**Table of Poisson's ratio, shear modulus, maximum zone-centre phonon frequency without LO shift and Debye temperature: crystals that contain arsenic**

Here are the Poisson's ratio, shear modulus, maximum zone-centre phonon frequency without LO shift and Debye temperature of 17 crystals that contain arsenic. None of these values is taken from experiment: each comes from my own PET-OMat-S calculation in UPET 0.3.1.

```json
[
  {"crystal": "In5As2P3 (R3m)", "Poisson's ratio": 0.2693, "shear modulus (GPa)": 29, "max. phonon at Γ, no LO shift (cm⁻¹)": 307.57, "elastic Debye temperature (K)": 267},
  {"crystal": "GaInAsN (Cm)", "Poisson's ratio": 0.2951, "shear modulus (GPa)": 38, "max. phonon at Γ, no LO shift (cm⁻¹)": 509.93, "elastic Debye temperature (K)": 315},
  {"crystal": "Al5As4P (R3m)", "Poisson's ratio": 0.2563, "shear modulus (GPa)": 41, "max. phonon at Γ, no LO shift (cm⁻¹)": 430.33, "elastic Debye temperature (K)": 406},
  {"crystal": "SrIrAs (P6_3/mmc)", "Poisson's ratio": 0.3509, "shear modulus (GPa)": 26, "max. phonon at Γ, no LO shift (cm⁻¹)": 238.21, "elastic Debye temperature (K)": 208},
  {"crystal": "In4SbAsP2 (Pmm2)", "Poisson's ratio": 0.2738, "shear modulus (GPa)": 26, "max. phonon at Γ, no LO shift (cm⁻¹)": 287.30, "elastic Debye temperature (K)": 242},
  {"crystal": "AlGa2AsP2 (I-4m2)", "Poisson's ratio": 0.2429, "shear modulus (GPa)": 45, "max. phonon at Γ, no LO shift (cm⁻¹)": 422.50, "elastic Debye temperature (K)": 403},
  {"crystal": "In2AgAsSe2 (I-4m2)", "Poisson's ratio": 0.3289, "shear modulus (GPa)": 17, "max. phonon at Γ, no LO shift (cm⁻¹)": 207.13, "elastic Debye temperature (K)": 194},
  {"crystal": "In4SbAs2P (Pmm2)", "Poisson's ratio": 0.2740, "shear modulus (GPa)": 25, "max. phonon at Γ, no LO shift (cm⁻¹)": 284.91, "elastic Debye temperature (K)": 232},
  {"crystal": "Al6AsP5 (P3m1)", "Poisson's ratio": 0.2594, "shear modulus (GPa)": 45, "max. phonon at Γ, no LO shift (cm⁻¹)": 464.33, "elastic Debye temperature (K)": 503},
  {"crystal": "Ga5InAs2P4 (Cm)", "Poisson's ratio": 0.2410, "shear modulus (GPa)": 41, "max. phonon at Γ, no LO shift (cm⁻¹)": 353.85, "elastic Debye temperature (K)": 352},
  {"crystal": "In5Sb4As (R3m)", "Poisson's ratio": 0.3098, "shear modulus (GPa)": 17, "max. phonon at Γ, no LO shift (cm⁻¹)": 193.53, "elastic Debye temperature (K)": 183},
  {"crystal": "Ga3In4AsP6 (Cm)", "Poisson's ratio": 0.2581, "shear modulus (GPa)": 36, "max. phonon at Γ, no LO shift (cm⁻¹)": 342.75, "elastic Debye temperature (K)": 322},
  {"crystal": "GaIn3Sb2AsP (Pm)", "Poisson's ratio": 0.2656, "shear modulus (GPa)": 26, "max. phonon at Γ, no LO shift (cm⁻¹)": 299.75, "elastic Debye temperature (K)": 235},
  {"crystal": "In5Sb3As2 (R3m)", "Poisson's ratio": 0.2987, "shear modulus (GPa)": 19, "max. phonon at Γ, no LO shift (cm⁻¹)": 198.52, "elastic Debye temperature (K)": 191},
  {"crystal": "Ga5Sb4As (R3m)", "Poisson's ratio": 0.2382, "shear modulus (GPa)": 29, "max. phonon at Γ, no LO shift (cm⁻¹)": 237.93, "elastic Debye temperature (K)": 255},
  {"crystal": "Al2GaSbAs2 (P3m1)", "Poisson's ratio": 0.2536, "shear modulus (GPa)": 33, "max. phonon at Γ, no LO shift (cm⁻¹)": 351.78, "elastic Debye temperature (K)": 311},
  {"crystal": "CoRhBiAs (P3m1)", "Poisson's ratio": 0.3815, "shear modulus (GPa)": 31, "max. phonon at Γ, no LO shift (cm⁻¹)": 239.95, "elastic Debye temperature (K)": 224}
]
```

The mean shear modulus is 41 GPa among the 4 crystals that contain aluminium and 28 GPa among the others. Crystals with a higher Debye temperature mostly have a higher shear modulus as well. I note an exception in In4SbAsP2 and CoRhBiAs: In4SbAsP2 has the higher Debye temperature (242 K, against 224 K for CoRhBiAs), while its shear modulus of 26 GPa is lower than the 31 GPa of CoRhBiAs.